# Calculated defect formation energy and gap between filled and empty levels of point defects in crystals that contain selenium

This section reports calculated defect formation energy and gap between filled and empty levels for 11 point defects in crystals that contain selenium. All values were obtained with PBE as implemented in ABINIT.

| crystal | crystal structure | defect | defect formation energy (eV) | gap between filled and empty levels (eV) |
|---|---|---|---|---|
| Zn5CdSe2S4 | P3m1 | Cd-on-S antisite (site 4 of 4), cell of 36 atoms | 4.4 | 0.00 |
| Sn4SeS7 | R3m | S-on-Sn antisite (next to 6 S), cell of 24 atoms | 3.0 | 0.95 |
| CdHgSeS | R3m | S-on-Se antisite, cell of 28 atoms | 0.1 | 0.00 |
| HfSiSe | P4/nmm | H interstitial, cell of 25 atoms | 0.9 | 0.00 |
| Zn3CdSe2S2 | P3m1 | Zn vacancy (next to 4 Se), cell of 31 atoms | 3.2 | 0.00 |
| Cd3SeS2 | P3m1 | S-on-Se antisite, cell of 24 atoms | −0.1 | 0.72 |
| LiGaSeS | P3m1 | Li vacancy, cell of 35 atoms | 2.4 | 0.00 |
| Zn2Hg2SeS3 | Pmm2 | S vacancy (site 2 of 2), cell of 31 atoms | 1.3 | 1.06 |
| TiSn3Se2S6 | Cm | S-on-Se antisite (next to 3 Sn), cell of 24 atoms | 0.0 | 0.34 |
| BaPbSeS | R3m | Se vacancy, cell of 27 atoms | 2.9 | 1.08 |
| ZnHgTeSe | Pmm2 | Te vacancy, +0.5% biaxial strain in the (100) plane, cell of 31 atoms | 1.3 | 0.46 |

Sorting the crystals by gap between filled and empty levels does not bring out any consistent trend in the defect formation energy.